All entries in the table come from PBE calculations in VASP and give the mean nearest-neighbour distance, effective hole mass and Debye temperature of 14 crystals of space group C2/m.

<table>
<tr><th>crystal</th><th>mean nearest-neighbour distance (Å)</th><th>hole mass (mₑ)</th><th>elastic Debye temperature (K)</th></tr>
<tr><td>MgHfO3</td><td>1.966</td><td>3.024</td><td>348</td></tr>
<tr><td>Ca4TeCI2</td><td>2.797</td><td>1.895</td><td>228</td></tr>
<tr><td>NaZr2BiO6</td><td>2.072</td><td>1.829</td><td>319</td></tr>
<tr><td>K4AgAuSb2</td><td>3.146</td><td>1.214</td><td>145</td></tr>
<tr><td>K4AgAuBi2</td><td>3.222</td><td>1.151</td><td>122</td></tr>
<tr><td>Sr2P2CCl2</td><td>2.379</td><td>0.851</td><td>198</td></tr>
<tr><td>Sc2AlInN4</td><td>2.176</td><td>0.661</td><td>692</td></tr>
<tr><td>Y2ScInN4</td><td>2.345</td><td>0.647</td><td>564</td></tr>
<tr><td>Sc3AlGa2N6</td><td>2.145</td><td>0.599</td><td>701</td></tr>
<tr><td>Sc3Al2GaN6</td><td>2.130</td><td>0.535</td><td>800</td></tr>
<tr><td>RbKLa2Te4</td><td>3.349</td><td>0.503</td><td>166</td></tr>
<tr><td>YSc2AlN4</td><td>2.207</td><td>0.400</td><td>750</td></tr>
<tr><td>CaMg2AsN</td><td>2.255</td><td>0.313</td><td>359</td></tr>
<tr><td>Mg3SbAs</td><td>2.738</td><td>0.154</td><td>259</td></tr>
</table>

The Debye temperature is highest for Sc3Al2GaN6, at 800 K, and lowest for K4AgAuBi2, at 122 K. The Debye temperature is usually lower where the mean nearest-neighbour distance is larger. YSc2AlN4 runs against this trend: its mean nearest-neighbour distance is larger than that of MgHfO3 (2.207 Å against 1.966 Å), yet its Debye temperature is higher (750 K against 348 K). Averaged over the 4 crystals that contain aluminium, the Debye temperature is 736 K, against 271 K for the rest.